Summary of band gaps for crystals that contain selenium

This table holds calculated band gaps for 10 crystals that contain selenium, obtained with rSCAN in GPAW. The structures had been relaxed beforehand with r2SCAN. The mean atomic mass followed directly from the chemical formula.

```
crystal         structure  mean atomic mass (u)  band gap (eV)
TeSeO4               Ima2                 45.09           3.33
K2Se         antifluorite                 52.39           2.47
ScAl2GaSe6             R3                 64.25           1.09
Cd4Se3S             P-43m                 89.83           1.07
Pb3Te2Se            P-3m1                159.30           0.87
ZnIn2Te2Se2          Fmm2                101.17           0.80
Cs2Ta2Se3S3          P3m1                 96.08           0.41
SnPbSeS               R3m                109.24           0.24
Pd3Se2                R32                 95.44           0.00
Ag2Se        antifluorite                 98.24           0.00
```

A higher mean atomic mass tended to go with a smaller band gap. A counterexample was Pb3Te2Se compared with Pd3Se2. Its mean atomic mass of 159.30 u exceeded the 95.44 u of Pd3Se2, but its band gap of 0.87 eV was larger than the 0.00 eV of Pd3Se2.